# Calculated density, volume per atom and formation energy of crystals of space group P4/mmm

Calculations with PBEsol, performed in Quantum ESPRESSO, provide the density, volume per atom and formation energy of the 10 crystals of space group P4/mmm shown below.

| crystal | density (g/cm³) | volume per atom (Å³) | formation energy (eV/atom) |
|---|---|---|---|
| Sc5AlN6 | 4.324 | 10.747 | -1.92 |
| BaCaTi2O6 | 5.124 | 11.963 | -3.21 |
| Ba2NbFeO6 | 6.559 | 13.149 | -2.61 |
| PbSnS2 | 6.561 | 24.680 | -0.51 |
| Cd2SeS | 6.609 | 21.097 | -0.49 |
| TaAl3 | 6.636 | 16.382 | -0.11 |
| Y2ZnRh | 6.995 | 20.540 | -0.58 |
| FeNi6Pt | 11.237 | 11.140 | -0.07 |
| AgRu | 11.601 | 14.953 | 0.67 |
| PtW2Ge5 | 12.221 | 15.727 | 0.39 |

There is a general tendency for the density to be higher when the formation energy is higher. The tendency does not hold for Cd2SeS and Y2ZnRh: Cd2SeS has the higher formation energy of the two, -0.49 eV/atom against -0.58 eV/atom, but its density, 6.609 g/cm³, is lower than that of Y2ZnRh, 6.995 g/cm³. Among these crystals, AgRu shows the highest formation energy (0.67 eV/atom), while BaCaTi2O6 shows the lowest (-3.21 eV/atom).